Crystals of space group R-3: minimum direct gaps

Below are the minimum direct gaps for 11 crystals of space group R-3, calculated with PBE+D3(BJ) as implemented in CP2K 2026.2. Before these calculations, all structures had been relaxed with PBE. The mean atomic mass does not depend on the calculations at all, as it is fixed by the formula.

```
crystal     minimum direct gap (eV)  mean atomic mass (u)
CsBiF6                        2.745                 56.98
GaInO3                        1.618                 46.51
ZnSnO3                        1.328                 46.42
KSbO3                         2.748                 41.77
NaSbO3                        2.703                 38.55
ZnGeO3                        2.193                 37.20
AlGaO3                        3.845                 28.94
Ba2MgB6O12                    5.531                 26.47
KSbN2O8                       2.264                 26.41
Al2O3                         5.703                 20.39
MgSiO3                        5.864                 20.08
```

The minimum direct gap and the mean atomic mass broadly run against each other here: where the first is larger, the second is usually lower. This does not hold for CsBiF6 and ZnGeO3: the minimum direct gap of CsBiF6 is larger (2.745 eV compared with 2.193 eV), but its mean atomic mass is higher, 56.98 u against 37.20 u. Despite a very similar minimum direct gap, 2.745 eV and 2.748 eV, the mean atomic mass of CsBiF6 (56.98 u) is clearly different from that of KSbO3 (41.77 u).